Density of states near the Fermi level and Fermi velocity of crystals of space group I4mm

The numbers in this table are calculated, not measured: density of states near the Fermi level and Fermi velocity for 8 crystals of space group I4mm, from r2SCAN runs in VASP. Structures come from an earlier relaxation with PBEsol. Mean atomic mass is worked out from the formula, not computed in the runs.

| crystal | mean atomic mass (u) | DOS within 0.2 eV of the Fermi level (states/eV per atom) | mean Fermi velocity (×10⁵ m/s) |
|---|---|---|---|
| GaMoAs | 80.2 | 0.165 | 3.7 |
| InAgSi | 83.6 | 0.383 | 10.9 |
| HfTiAg | 111.4 | 0.417 | 4.5 |
| AlNiCu | 49.7 | 0.424 | 6.9 |
| TaCrN2 | 65.2 | 0.466 | 4.2 |
| TiAlCu | 46.1 | 0.635 | 3.3 |
| MnFeCo | 56.6 | 0.800 | 3.3 |
| AlCuRu | 63.9 | 0.939 | 3.1 |

Roughly speaking, Fermi velocity runs against density of states near the Fermi level: a higher density of states near the Fermi level mostly goes with a lower Fermi velocity. Not every pair follows it. For AlNiCu the density of states near the Fermi level is 0.424 states/eV per atom and for GaMoAs it is 0.165 states/eV per atom, but the Fermi velocity of AlNiCu (6.9 ×10⁵ m/s) is higher than that of GaMoAs (3.7 ×10⁵ m/s). InAgSi comes out with the highest Fermi velocity, 10.9 ×10⁵ m/s. The lowest Fermi velocity belongs to AlCuRu, at 3.1 ×10⁵ m/s.